### Net spin moments per atom of crystals that contain chromium

The table lists the net spin moments per atom of 8 crystals that contain chromium, calculated with r2SCAN in VASP. Structural relaxation preceded the calculations and was carried out with PBE+U. The column for mean atomic mass is derived from the formula and does not depend on the calculations.

| crystal | net moment per atom (μB) | mean atomic mass (u) |
|---|---|---|
| Cs4Rb2Cr2O7 (P2_1/c) | 0.000 | 61 |
| KCr2F7 (Cmmm) | 0.000 | 28 |
| ZnCrCoO4 (Imma) | 0.000 | 34 |
| Sr2LaCr3O8 (P4/mmm) | 0.000 | 43 |
| Zn3Cr8CoO16 (C222) | 0.107 | 33 |
| CaTi2CrO7 (P2_1/m) | 0.182 | 27 |
| CaCrBO4 (Ccc2) | 0.428 | 24 |
| MgCr3O6 (Cmmm) | 0.795 | 28 |

In most cases, the mean atomic mass is lower where the net spin moment per atom is larger. The tendency does not hold for Zn3Cr8CoO16 relative to KCr2F7: with 0.107 μB against 0.000 μB, Zn3Cr8CoO16 has the larger net spin moment per atom, but its mean atomic mass of 33 u is higher than that of KCr2F7, 28 u.

Not all of these crystals are necessarily accessible. Calculations of this kind do not decide the question, and some crystals exist only on paper.